Calculated transverse speed of sound, maximum zone-centre phonon frequency without LO shift and Poisson's ratio are given for 15 crystals that contain aluminium. The calculations used PET-OMAD-S and were run in UPET 0.3.1. The column of mean atomic mass is included for reference and is determined by composition alone.

| crystal | structure | transverse speed of sound (km/s) | mean atomic mass (u) | max. phonon at Γ, no LO shift (cm⁻¹) | Poisson's ratio |
|---|---|---|---|---|---|
| Al2InBiAs2 | P3m1 | 1.90 | 87.9 | 336.01 | 0.33 |
| Zr4AlCd | P-6m2 | 2.40 | 84.0 | 282.13 | 0.32 |
| Al5InSb5As | Cm | 2.42 | 77.8 | 337.76 | 0.28 |
| AlGaSbAs | C2/m | 2.28 | 73.3 | 201.65 | 0.30 |
| Al3In2Sb2N3 | Cm | 2.52 | 59.6 | 671.74 | 0.33 |
| Al2In | I4/mmm | 1.50 | 56.3 | 257.30 | 0.41 |
| V3Al2WC2 | P3m1 | 4.07 | 51.8 | 698.78 | 0.23 |
| Al3Sn | C2/m | 1.62 | 49.9 | 302.27 | 0.42 |
| Al2InAsN2 | I-4m2 | 3.06 | 45.3 | 536.61 | 0.33 |
| Al6Cu2Ag | P2/m | 2.90 | 44.1 | 373.99 | 0.32 |
| Al3Ga2AsP4 | R3m | 3.55 | 41.9 | 448.04 | 0.27 |
| YAl2Si2 | P-3m1 | 3.33 | 39.8 | 380.14 | 0.30 |
| Sc4AlInN6 | Cm | 5.06 | 33.8 | 672.49 | 0.23 |
| YSc2Al3N6 | P3m1 | 5.56 | 28.7 | 722.81 | 0.22 |
| TiAl3C3 | P6_3/mmc | 5.88 | 23.5 | 841.40 | 0.21 |

The transverse speed of sound and the Poisson's ratio broadly move in opposite directions: a higher transverse speed of sound usually comes with a lower Poisson's ratio. The tendency does not hold for Al2InAsN2 compared with AlGaSbAs. With a higher transverse speed of sound (3.06 km/s, against 2.28 km/s for AlGaSbAs), Al2InAsN2 has a higher Poisson's ratio, 0.33 against 0.30. In this table the Poisson's ratio is highest for Al3Sn and lowest for TiAl3C3, with values of 0.42 and 0.21.